# Table of mean nearest-neighbour distances, crystals that contain hafnium

Calculations with r2SCAN in VASP were carried out for 15 crystals that contain hafnium. The table gives the resulting mean nearest-neighbour distances. The mean atomic mass is not a product of the calculations. It is fixed by the chemical formula.

| crystal | structure | mean atomic mass (u) | mean nearest-neighbour distance (Å) |
|---|---|---|---|
| Hf3N2 | R-3c | 112.70 | 2.2301 |
| Hf3Ti2Nb2C7 | Imm2 | 64.36 | 2.2316 |
| Ca2HfSe4 | I4/mmm | 82.08 | 2.6420 |
| Hf2Ag | I4/mmm | 154.95 | 2.9969 |
| ZrHfGe2O8 | P2 | 45.25 | 1.9072 |
| Sr3HfTi2O9 | Cmmm | 45.41 | 2.1129 |
| Hf2Ga | I4/mcm | 142.23 | 2.7734 |
| Hf6TaC7 | R-3m | 95.43 | 2.2894 |
| HfTiCO | R3m | 63.59 | 2.1882 |
| Hf3Nb2O10 | I4/mmm | 58.75 | 2.1657 |
| Hf3WO8 | P-4m2 | 70.61 | 2.0563 |
| ScHfN2 | P4/mmm | 62.87 | 2.2485 |
| Hf2SnPb3O9 | P4/mmm | 82.75 | 2.2157 |
| HfPdGe2 | P4/mmm | 107.54 | 2.8160 |
| Hf2Si3N5 | I4/mmm | 51.13 | 1.8867 |

The largest mean nearest-neighbour distance in the table belongs to Hf2Ag, at 2.9969 Å. The smallest belongs to Hf2Si3N5, at 1.8867 Å. Crystals with a higher mean atomic mass tend to have a larger mean nearest-neighbour distance as well. The tendency does not hold for Hf3N2 and Ca2HfSe4. Although the mean atomic mass of Hf3N2 is higher (112.70 u, compared with 82.08 u), its mean nearest-neighbour distance of 2.2301 Å is smaller than the 2.6420 Å of Ca2HfSe4. The comparison of Hf3WO8 with ScHfN2 gives one more exception. Hf3WO8 has the higher mean atomic mass (70.61 u, against 62.87 u for ScHfN2), while its mean nearest-neighbour distance of 2.0563 Å is nonetheless smaller than the 2.2485 Å found for ScHfN2.